Listed below are birefringence, density and electronic permittivity of 9 crystals that contain chlorine. Every value was calculated with PBEsol using VASP.

```
crystal	structure	birefringence, extraordinary less ordinary index	density (g/cm³)	electronic relative permittivity
Ac2BrClO2	P4mm	-0.029	7.68	4.34
PbClF	P4/nmm	-0.136	7.32	4.81
LaClO	P4/nmm	-0.050	5.58	4.47
Cs3Br2Cl	P-3m1	0.000	4.46	3.11
Li4I3Cl	Pm-3m	0.000	3.88	3.99
Na2PtCl6	Fm-3m	0.000	3.53	3.62
K4I3Cl	Im-3m	0.000	3.36	3.20
LiNbCl6	R-3	0.045	2.80	4.40
Ca3PCl3	Pm-3m	0.000	2.40	4.66
```

- A tendency is clear: where the birefringence is higher, the density is mostly lower.
- Compare Ac2BrClO2 with PbClF: Ac2BrClO2 has the higher birefringence, -0.029 against -0.136, and still its density (7.68 g/cm³) is higher than that of PbClF (7.32 g/cm³).
- Of the crystals in the table, Ac2BrClO2 has the highest density, 7.68 g/cm³, and Ca3PCl3 the lowest density, 2.40 g/cm³.